Computed maximum zone-centre phonon frequency without LO shift, lattice parameter a and density for crystals of space group Amm2 that contain selenium

Below are 7 crystals of space group Amm2 that contain selenium. For each one the table gives the maximum zone-centre phonon frequency without LO shift, lattice parameter a and density, as calculated with PBEsol in VASP 6.6.1.

\begin{tabular}{lrrr}
\hline
crystal & max. phonon at Γ, no LO shift (cm⁻¹) & a (Å) & density (g/cm³) \\
\hline
HgPb3Te3Se & 141.7 & 4.53 & 8.377 \\
Cd3PbSe4 & 176.0 & 4.36 & 5.825 \\
ZnHg3Se4 & 189.2 & 4.24 & 7.484 \\
ZnHg3TeSe2S & 229.7 & 4.24 & 7.375 \\
RbNbSe3 & 286.3 & 4.83 & 5.085 \\
MgZnCd2Se4 & 293.9 & 4.19 & 5.004 \\
Mg3ZnTeSe2S & 319.8 & 4.16 & 3.664 \\
\hline
\end{tabular}

A higher density mostly comes with a lower maximum zone-centre phonon frequency without LO shift in this table, though not in every case. Exceptions exist. For ZnHg3Se4, the density is 7.484 g/cm³ and the maximum zone-centre phonon frequency without LO shift 189.2 cm⁻¹, for Cd3PbSe4 they are 5.825 g/cm³ and 176.0 cm⁻¹, so the density of ZnHg3Se4 is higher while its maximum zone-centre phonon frequency without LO shift is higher.